For 7 point defects in crystals that contain platinum I computed the change in volume per atom and distance to the site's neighbours using r2SCAN+D3(BJ) as implemented in VASP. The values are collected below.

| crystal | crystal structure | defect | change in volume (%) | mean distance to neighbours (Å) |
|---|---|---|---|---|
| HfPtSe4 | P-3m1 | La-doped, cell of 24 atoms | 6.07 | 2.907 |
| PtSnSe2S2 | P3m1 | 25% Bi | 3.01 | 2.761 |
| Pt2TeSe3 | P3m1 | 8.33% I | 2.53 | 2.743 |
| TiPt3Se7S | Pm | 7.14% Br | 0.30 | 2.655 |
| PtSeS | P3m1 | 8.33% Sb | -1.34 | 2.633 |
| PtTeSe | P3m1 | Al-doped, cell of 27 atoms | 1.68 | 2.620 |
| PtSe2 | CdI2 type | 16.7% P | -6.24 | 2.378 |

- The largest change in volume per atom here belongs to La-doped HfPtSe4, at 6.07 %. At the other end is PtSe2 with 16.7% P, with -6.24 %.
- On the whole, the change in volume per atom is larger where the distance to the site's neighbours is larger.
- TiPt3Se7S with 7.14% Br does not fit this: its distance to the site's neighbours is larger than that of Al-doped PtTeSe (2.655 Å against 2.620 Å), yet its change in volume per atom is smaller (0.30 % against 1.68 %).